## Maximum shift of a host atom and outward shift of the neighbours of point defects in crystals that contain silicon

The table lists the maximum shift of a host atom and outward shift of the neighbours of 12 point defects in crystals that contain silicon. All values were calculated with PET-OMAD-S in UPET.

| crystal | crystal structure | defect | max. shift of a host atom (Å) | mean outward shift of neighbours (Å) |
|---|---|---|---|---|
| SiGeSn | P3m1 | Sn vacancy (next to 4 Ge), cell of 23 atoms | 0.6 | -0.58 |
| Si3Ge4Sn | Pmm2 | Ge vacancy (next to 2 Si and 2 Sn), cell of 31 atoms | 0.6 | -0.40 |
| Si3Ge5 | Pmm2 | Ge vacancy (site 3 of 4), +0.75% biaxial strain in the (100) plane, cell of 31 atoms | 0.5 | -0.41 |
| SiPbC2 | R3m | Si-on-Pb antisite, −1% biaxial strain in the (0001) plane, cell of 28 atoms | 0.3 | -0.28 |
| Si4GeC3 | Amm2 | Ge-on-C antisite (site 2 of 2), cell of 32 atoms | 0.3 | 0.31 |
| Si3Ge | Cmcm | Ge vacancy, +2.4% biaxial strain in the (010) plane, cell of 31 atoms | 0.3 | -0.25 |
| Si2GeSnC2 | P3m1 | Si-on-Sn antisite, cell of 24 atoms | 0.2 | -0.17 |
| W3MoSi6Ge2 | Pm | Si vacancy (next to 4 Ge, 1 Mo, 1 Si and 4 W), cell of 23 atoms | 0.2 | -0.02 |
| W2MoSi6 | C222 | Si vacancy (next to 3 Mo, 5 Si and 2 W), cell of 35 atoms | 0.2 | -0.04 |
| Ta5Si3 | I4/mcm | Si vacancy (9-fold site), cell of 31 atoms | 0.1 | -0.04 |
| LaRhSi3 | I4mm | Rh-on-Si antisite (5-fold site), cell of 25 atoms | 0.1 | 0.02 |
| WSiGe | C2/m | Si-on-Ge antisite, cell of 36 atoms | 0.0 | -0.02 |

Where the maximum shift of a host atom was larger, the outward shift of the neighbours was mostly smaller. The Ge-on-C antisite in Si4GeC3 and the Si vacancy in Ta5Si3 did not fit this. The maximum shift of a host atom of the Ge-on-C antisite in Si4GeC3 was larger (0.3 Å against 0.1 Å), but its outward shift of the neighbours, 0.31 Å, was larger than the -0.04 Å of the Si vacancy in Ta5Si3. The mean outward shift of the neighbours was -0.38 Å for the 3 crystals that contain tin and -0.08 Å for the rest.